Aluminium-doped crystals that contain germanium: substitution energy, change in volume per atom and distance to the site's neighbours

This table holds calculated values of the substitution energy, change in volume per atom and distance to the site's neighbours for 9 aluminium-doped crystals that contain germanium. All calculations used PET-OMat-S and were run in UPET 0.3.1.

| crystal | crystal structure | defect | substitution energy (eV) | change in volume (%) | mean distance to neighbours (Å) |
|---|---|---|---|---|---|
| Th2SiGeO8 | I-4m2 | Al-doped, cell of 48 atoms | -2.183 | 0.0 | 1.786 |
| KAgGeF6 | F-43m | Al-doped, cell of 36 atoms | -2.939 | -2.6 | 1.853 |
| Si7Ge2C | Cm | Al-doped, cell of 40 atoms | 0.662 | 0.3 | 2.411 |
| Si2Ge | Cm | Al-doped, cell of 24 atoms | 0.529 | 0.7 | 2.433 |
| Ge9Sn | R3m | Al-doped, cell of 40 atoms | -0.157 | -1.3 | 2.475 |
| Si2Ge3Sn | Pmn2_1 | Al-doped, cell of 24 atoms | 0.026 | 0.8 | 2.483 |
| GeSn | zinc blende | Al-doped, cell of 32 atoms | -0.009 | -1.5 | 2.524 |
| Si3Ge12Sn | Pm | Al-doped, cell of 32 atoms | 0.430 | 0.1 | 2.525 |
| Ge | R-3 | Al-doped, cell of 32 atoms | 0.140 | -0.3 | 2.564 |

The change in volume per atom ranges from -2.6 % for Al-doped KAgGeF6 to 0.8 % for Al-doped Si2Ge3Sn. As a rule, the substitution energy tends to be higher where the change in volume per atom is larger. Against the tendency, the substitution energy of Al-doped Th2SiGeO8 is lower than that of Al-doped GeSn (-2.183 eV against -0.009 eV), even though Al-doped Th2SiGeO8 has the larger change in volume per atom (0.0 % against -1.5 %). If we take only the 5 crystals that contain silicon, the mean change in volume per atom is 0.4 %, compared with -1.4 % for the remaining ones.